Phonon-limited hole mobility at 300 K and mean nearest-neighbour distance across crystals of space group P3m1

The rows hold 6 crystals of space group P3m1. Their phonon-limited hole mobility at 300 K and mean nearest-neighbour distance are calculated values, obtained with r2SCAN in VASP. Mobilities combine HSE06 bands (VASP) with GGA electron–phonon couplings (Quantum ESPRESSO). Mean atomic masses follow from the formulas. They are not results of the calculations.

| crystal | hole mobility at 300 K (cm²/(V s)) | mean atomic mass (u) | mean nearest-neighbour distance (Å) |
|---|---|---|---|
| Al3InN4 | 24.60 | 31 | 1.909 |
| AlB2N3 | 40.72 | 15 | 1.593 |
| AlGaBP3 | 255.18 | 33 | 2.165 |
| AlGa2P3 | 184.06 | 43 | 2.361 |
| MgZnTe2 | 75.78 | 86 | 2.689 |
| Ga3AsP2 | 450.07 | 58 | 2.373 |

Without exception, a crystal that ranks above another in mean nearest-neighbour distance also ranks above it in mean atomic mass.